Computed gap between filled and empty levels and maximum atomic spin moment for point defects in crystals that contain tantalum

The table below lists the gap between filled and empty levels and maximum atomic spin moment of 9 point defects in crystals that contain tantalum, calculated with WC in SIESTA. All calculations start from structures relaxed beforehand with r2SCAN.

```
crystal,crystal structure,defect,gap between filled and empty levels (eV),max. spin moment of an atom (μB)
YTaO4,C2/c,"Sr-doped, cell of 24 atoms",0.00,0.1
K2TaNbO6,Amm2,"O vacancy (site 3 of 5), cell of 29 atoms",0.00,0.0
Sc2TaNbO8,P2,"Cd-doped, cell of 24 atoms",0.00,0.1
TaNbV2O10,Pm,5% N,0.04,0.6
YScTa2O8,P2,6.25% F,0.10,0.4
ScTaO4,Pc,12.5% N,0.13,0.6
Cs3TaO8,I-42m,"Cl-doped, cell of 24 atoms",0.48,0.5
Ba3SrTa2O9,P6_3/m,"N-doped, cell of 30 atoms",0.48,0.7
Ta2O5,Cmmm,"Cr-doped, cell of 28 atoms",0.96,1.0
```

For most pairs of crystals, the one with the larger gap between filled and empty levels also has the larger maximum atomic spin moment. Cl-doped Cs3TaO8 and TaNbV2O10 with 5% N run against this tendency. Cl-doped Cs3TaO8 has the larger gap between filled and empty levels of the two (0.48 eV and 0.04 eV), while its maximum atomic spin moment is smaller (0.5 μB and 0.6 μB). Averaged over the 3 crystals that contain niobium, the gap between filled and empty levels is 0.01 eV. For the remaining crystals the mean is 0.36 eV.